The table lists the formation energy, density, elastic constant C11 and volume per atom of 10 crystals of space group R3m, calculated with PET-OMat-S in UPET 0.3.1.

<table>
<tr><th>crystal</th><th>formation energy (eV/atom)</th><th>density (g/cm³)</th><th>C11 (GPa)</th><th>volume per atom (Å³)</th></tr>
<tr><td>GdYPt2Sb2</td><td>-1.187</td><td>9.96</td><td>160.4</td><td>24.438</td></tr>
<tr><td>NiCuTeSe</td><td>-0.076</td><td>7.65</td><td>123.6</td><td>17.849</td></tr>
<tr><td>ZnInAsTe</td><td>-0.346</td><td>5.35</td><td>81.4</td><td>29.685</td></tr>
<tr><td>Ti2AlCo</td><td>-0.113</td><td>5.01</td><td>168.2</td><td>15.044</td></tr>
<tr><td>Si2Ge3Sn5</td><td>0.140</td><td>4.91</td><td>76.0</td><td>29.318</td></tr>
<tr><td>Ga2In5As3P4</td><td>-0.231</td><td>4.81</td><td>99.3</td><td>26.202</td></tr>
<tr><td>Si4Ge5Pb</td><td>0.130</td><td>4.75</td><td>107.7</td><td>23.869</td></tr>
<tr><td>MgZn3CdSe5</td><td>-0.783</td><td>4.74</td><td>78.3</td><td>25.508</td></tr>
<tr><td>Mg4ZnCd3Te8</td><td>-0.667</td><td>4.57</td><td>55.5</td><td>34.543</td></tr>
<tr><td>Be2Cd5S7</td><td>-0.645</td><td>4.21</td><td>72.1</td><td>22.667</td></tr>
</table>

The elastic constant C11 ranges from 55.5 GPa for Mg4ZnCd3Te8 to 168.2 GPa for Ti2AlCo. Crystals with a higher density mostly have a higher elastic constant C11 as well. NiCuTeSe departs from this tendency: its density is higher than that of Ti2AlCo (7.65 g/cm³ against 5.01 g/cm³), yet its elastic constant C11 is lower (123.6 GPa against 168.2 GPa).